Films that contain oxygen: ionisation energy, minimum direct gap and electron affinity

The table holds calculated ionisation energy, minimum direct gap and electron affinity. It covers 8 films that contain oxygen. The method is r2SCAN, and the program is VASP 6.6.1. Geometries were taken from a PBEsol relaxation done beforehand.

| crystal | crystal structure | film | ionisation energy (eV) | minimum direct gap (eV) | electron affinity (eV) |
|---|---|---|---|---|---|
| Lu2O3(0001) | P-3m1 | 5.6 Å | 6.987 | 4.7 | 2.560 |
| HfO2(100) | P4_2/nmc | 10.7 Å | 5.982 | 4.4 | 1.671 |
| ZrSiO4(100) | I-4m2 | 7.4 Å | 6.053 | 4.0 | 2.336 |
| SnSiO4(010) | Pc | 16.0 Å | 8.695 | 3.4 | 5.408 |
| Li2O(311) | – | 14 Å, Li at the surface | 4.364 | 3.4 | 1.217 |
| SiO2(100) | Pna2_1 | 12.7 Å | 7.190 | 2.9 | 4.247 |
| Bi2SeO2(101) | I4/mmm | 3.7 Å | 5.264 | 2.3 | 3.274 |
| WO3(100) | P4/ncc | 7.9 Å | 8.936 | 2.0 | 6.939 |

A higher ionisation energy tends to go with a larger electron affinity. ZrSiO4(100) and Bi2SeO2(101) are one exception to this. The ionisation energy of ZrSiO4(100) is higher (6.053 eV against 5.264 eV). Its electron affinity is smaller (2.336 eV against 3.274 eV). The electron affinity ranges from 1.217 eV for Li2O(311) to 6.939 eV for WO3(100).